Calculated mean nearest-neighbour distance and minimum direct gap are tabulated for 13 crystals of three elements. Calculations were done with LAK in VASP. The mean atomic mass is given by the chemical formula alone and was not calculated.

<table>
<tr><th>crystal</th><th>structure</th><th>mean nearest-neighbour distance (Å)</th><th>mean atomic mass (u)</th><th>minimum direct gap (eV)</th></tr>
<tr><td>RbMgF3</td><td>cubic perovskite</td><td>2.1937</td><td>33</td><td>8.55</td></tr>
<tr><td>RbAlO2</td><td>Fd-3m</td><td>2.1379</td><td>36</td><td>4.28</td></tr>
<tr><td>ZrHfO4</td><td>R-3m</td><td>2.1992</td><td>56</td><td>4.18</td></tr>
<tr><td>Al3As2P</td><td>I-4m2</td><td>2.4377</td><td>44</td><td>2.53</td></tr>
<tr><td>Li4IN</td><td>R-3m</td><td>2.1769</td><td>28</td><td>2.53</td></tr>
<tr><td>Sc6AsN5</td><td>P31m</td><td>2.1559</td><td>35</td><td>2.33</td></tr>
<tr><td>IrSbS</td><td>P2_13</td><td>2.5254</td><td>115</td><td>2.08</td></tr>
<tr><td>YCuS2</td><td>P-4m2</td><td>2.4653</td><td>54</td><td>2.02</td></tr>
<tr><td>LiInSe2</td><td>R-3m</td><td>2.8135</td><td>70</td><td>1.77</td></tr>
<tr><td>InAlN2</td><td>R3m</td><td>1.9600</td><td>42</td><td>1.49</td></tr>
<tr><td>IrSbTe</td><td>P2_13</td><td>2.7027</td><td>147</td><td>1.44</td></tr>
<tr><td>Li4NF</td><td>R-3m</td><td>1.9947</td><td>10</td><td>1.11</td></tr>
<tr><td>Ca2AuN</td><td>Heusler</td><td>2.9368</td><td>73</td><td>0.79</td></tr>
</table>

Where the mean nearest-neighbour distance is larger, the mean atomic mass is usually higher as well. Against this trend, the mean atomic mass of Li4IN (28 u) is lower than that of InAlN2 (42 u), even though the mean nearest-neighbour distance of Li4IN (2.1769 Å) is larger than that of InAlN2 (1.9600 Å). A further exception is found for RbMgF3 and RbAlO2: RbMgF3 has the larger mean nearest-neighbour distance (2.1937 Å against 2.1379 Å), yet its mean atomic mass is lower than that of RbAlO2 (33 u against 36 u).